FLEUR calculations with PBE gave the minimum direct gaps of the 9 crystals that contain cadmium in the table. Relaxation of the structures had been done earlier, with PBEsol. The mean atomic mass is taken from the formula, not computed.

| crystal | structure | mean atomic mass (u) | minimum direct gap (eV) |
|---|---|---|---|
| ZnCdHgSe3 | Imm2 | 103 | 0.152 |
| Cd3HgTe4 | P3m1 | 131 | 0.253 |
| CdPb2SeS2 | P3m1 | 112 | 0.617 |
| ZnCdHgS3 | Imm2 | 79 | 0.710 |
| Cd2SeS | P3m1 | 84 | 0.787 |
| CdPbSe2 | Pmn2_1 | 119 | 0.984 |
| ZnCdSeS | Pmc2_1 | 72 | 1.076 |
| Ca3CdO4 | P4/mmm | 37 | 2.238 |
| Ta2Cd2O7 | Fd-3m | 64 | 2.513 |

In this table, a higher mean atomic mass usually comes with a smaller minimum direct gap. Not every pair fits. Although the mean atomic mass of CdPbSe2 is higher than that of ZnCdHgSe3 (119 u, 103 u), its minimum direct gap, 0.984 eV, is larger than the 0.152 eV of ZnCdHgSe3. If the table is split, the 3 crystals that contain mercury come to a mean minimum direct gap of 0.372 eV, the rest to 1.369 eV.